### Bulk moduli of crystals of space group Pm-3m that contain platinum from calculation

Using the unnamed code, we computed the bulk moduli of 7 crystals of space group Pm-3m that contain platinum at the PBEsol level. The results are listed in the table. The mean atomic mass is included for reference and is fixed by the formula, independent of the calculations.

```
crystal  bulk modulus (GPa)  mean atomic mass (u)
ErPt3                   197                188.12
AlPt                    202                111.03
Pt3In                   228                175.01
Pt3Sn                   230                175.99
Pt3Ga                   249                163.74
AlPt3                   253                153.06
HfPt3                   258                190.93
```

Within this set, the mean atomic mass and the bulk modulus show no clear relation to each other. Although the mean atomic mass is almost identical for ErPt3 (188.12 u) and HfPt3 (190.93 u), the bulk modulus differs markedly, at 197 GPa and 258 GPa, respectively.